**The volume per atom and formation energy of crystals that contain indium**

This table contains the volume per atom and formation energy of 15 crystals that contain indium. All values were obtained from calculations with PBEsol in VASP. Whether each of these crystals can actually be prepared is not determined by calculations of this type, and several exist only on paper.

```
crystal,volume per atom (Å³),formation energy (eV/atom)
InCdAgSe3 (Cc),27.664,-0.4227
In8SbAs4P3 (R3m),27.912,-0.1605
InAuSi (I4mm),19.068,0.1441
Na3InS2 (Pmmm),27.331,-0.6100
InAu3Sb2 (I4/mmm),22.533,-0.0894
In3AuPd4 (P-6m2),18.103,0.0019
Al2GaInP4 (P3m1),21.533,-0.4107
YSc2InO6 (Cm),12.988,-3.0652
Ga5InSb5P (Pmm2),27.985,-0.1115
Ga2In2AsP3 (R3m),23.358,-0.2404
In2AgAu2Pd5 (Pm),16.470,-0.1543
Al3In2BN6 (Cm),11.158,-0.7699
InNi4Si (P-6m2),12.068,-0.2445
Al3In (P-6m2),18.765,0.1176
AlGaIn4N6 (Pm),13.939,-0.2848
```

The volume per atom ranges from 11.158 Å³ for Al3In2BN6 to 27.985 Å³ for Ga5InSb5P. There is no evident relation in this table between the volume per atom of a crystal and its formation energy. Separating the 3 crystals that contain antimony from the remainder gives mean values of the volume per atom of 26.143 Å³ and 18.537 Å³, respectively.